All values in the table were calculated with PBE+D3(BJ) in the unnamed plane-wave code and give the outward shift of the neighbours, defect formation energy and maximum shift of a host atom of 17 point defects in crystals that contain sulfur.

```json
[
  {"crystal": "Ga3InSe3S", "crystal structure": "P3m1", "defect": "Ga vacancy (next to 1 Ga and 3 S), +2% biaxial strain in the (0001) plane, cell of 31 atoms", "mean outward shift of neighbours (Å)": 0.20, "defect formation energy (eV)": 2.8, "max. shift of a host atom (Å)": 1.03},
  {"crystal": "GaS", "crystal structure": "P6_3/mmc", "defect": "S-on-Ga antisite, cell of 32 atoms", "mean outward shift of neighbours (Å)": 0.20, "defect formation energy (eV)": 1.1, "max. shift of a host atom (Å)": 0.77},
  {"crystal": "GeSeS", "crystal structure": "P2/m", "defect": "Ge vacancy (next to 4 S and 2 Se), cell of 23 atoms", "mean outward shift of neighbours (Å)": 0.09, "defect formation energy (eV)": 3.3, "max. shift of a host atom (Å)": 0.58},
  {"crystal": "Ta2WMoS8", "crystal structure": "Cm", "defect": "Ta vacancy (site 1 of 2), cell of 23 atoms", "mean outward shift of neighbours (Å)": 0.08, "defect formation energy (eV)": 6.1, "max. shift of a host atom (Å)": 0.64},
  {"crystal": "ZrHf2Nb2S10", "crystal structure": "Cm", "defect": "Hf-on-Nb antisite (site 1 of 2), cell of 30 atoms", "mean outward shift of neighbours (Å)": 0.03, "defect formation energy (eV)": -1.5, "max. shift of a host atom (Å)": 0.08},
  {"crystal": "WS2", "crystal structure": "P6_3/mmc", "defect": "W vacancy, +2.4% biaxial strain in the (0001) plane, cell of 23 atoms", "mean outward shift of neighbours (Å)": 0.03, "defect formation energy (eV)": 6.3, "max. shift of a host atom (Å)": 0.08},
  {"crystal": "NbWS4", "crystal structure": "P-6m2", "defect": "Nb-on-W antisite, cell of 24 atoms", "mean outward shift of neighbours (Å)": 0.03, "defect formation energy (eV)": -0.7, "max. shift of a host atom (Å)": 0.03},
  {"crystal": "TiNbS4", "crystal structure": "P-6m2", "defect": "Nb-on-Ti antisite, cell of 24 atoms", "mean outward shift of neighbours (Å)": 0.02, "defect formation energy (eV)": 0.6, "max. shift of a host atom (Å)": 0.03},
  {"crystal": "WSeS", "crystal structure": "C2/m", "defect": "S-on-Se antisite (site 1 of 2), cell of 24 atoms", "mean outward shift of neighbours (Å)": -0.02, "defect formation energy (eV)": -0.6, "max. shift of a host atom (Å)": 0.03},
  {"crystal": "GaIn3Se3S", "crystal structure": "P3m1", "defect": "S-on-Se antisite (site 3 of 3), cell of 32 atoms", "mean outward shift of neighbours (Å)": -0.03, "defect formation energy (eV)": -0.3, "max. shift of a host atom (Å)": 0.03},
  {"crystal": "TaNbTe2S2", "crystal structure": "P-6m2", "defect": "Nb vacancy, cell of 23 atoms", "mean outward shift of neighbours (Å)": -0.04, "defect formation energy (eV)": 1.9, "max. shift of a host atom (Å)": 0.10},
  {"crystal": "Bi4Te3S3", "crystal structure": "C2/m", "defect": "S vacancy (6-fold site), cell of 29 atoms", "mean outward shift of neighbours (Å)": -0.05, "defect formation energy (eV)": 2.2, "max. shift of a host atom (Å)": 0.09},
  {"crystal": "ScBiTe2S", "crystal structure": "R3m", "defect": "Te-on-Bi antisite (site 2 of 2), cell of 30 atoms", "mean outward shift of neighbours (Å)": -0.06, "defect formation energy (eV)": 0.9, "max. shift of a host atom (Å)": 0.09},
  {"crystal": "Hf4TiSe8S2", "crystal structure": "P3m1", "defect": "Ti-on-Hf antisite (site 1 of 4), cell of 45 atoms", "mean outward shift of neighbours (Å)": -0.08, "defect formation energy (eV)": 0.7, "max. shift of a host atom (Å)": 0.08},
  {"crystal": "Zr2TeS3", "crystal structure": "P3m1", "defect": "Zr vacancy (3-fold site), cell of 23 atoms", "mean outward shift of neighbours (Å)": -0.08, "defect formation energy (eV)": 4.1, "max. shift of a host atom (Å)": 0.31},
  {"crystal": "SnS2", "crystal structure": "P6_3mc", "defect": "S-on-Sn antisite, cell of 24 atoms", "mean outward shift of neighbours (Å)": -0.08, "defect formation energy (eV)": 1.2, "max. shift of a host atom (Å)": 0.16},
  {"crystal": "SiSnS4", "crystal structure": "P-4m2", "defect": "Si vacancy, cell of 23 atoms", "mean outward shift of neighbours (Å)": -0.34, "defect formation energy (eV)": 5.2, "max. shift of a host atom (Å)": 0.48}
]
```

The 3 crystals that contain gallium have a mean outward shift of the neighbours of 0.12 Å, the others one of −0.03 Å. No clear relation between maximum shift of a host atom and outward shift of the neighbours appears in these data.

All defects are neutral. Their energies are given for exchange of atoms with the pure elements.